### Table of formation energy and density for crystals of space group P2_1/m

This table holds formation energy and density for 9 crystals of space group P2_1/m, each obtained from r2SCAN calculations run in GPAW 26.7.0.

```
crystal,formation energy (eV/atom),density (g/cm³)
KPH2,-0.35,1.48
NaHS,-0.83,1.84
Si2GeP4,0.13,2.69
SnSO3,-1.23,4.12
SiGe3,0.03,4.61
TiNbSi4,-0.47,4.80
NbBiTe4,-0.21,7.18
Hf2VC3,-0.85,10.82
TiTaNb2Re4,-0.26,15.15
```

In this set, density shows no clear dependence on formation energy. Si2GeP4 has the highest formation energy in the table, 0.13 eV/atom, and SnSO3 the lowest, −1.23 eV/atom. 3 entries contain silicon. Their formation energy averages −0.10 eV/atom, compared with −0.62 eV/atom for the others.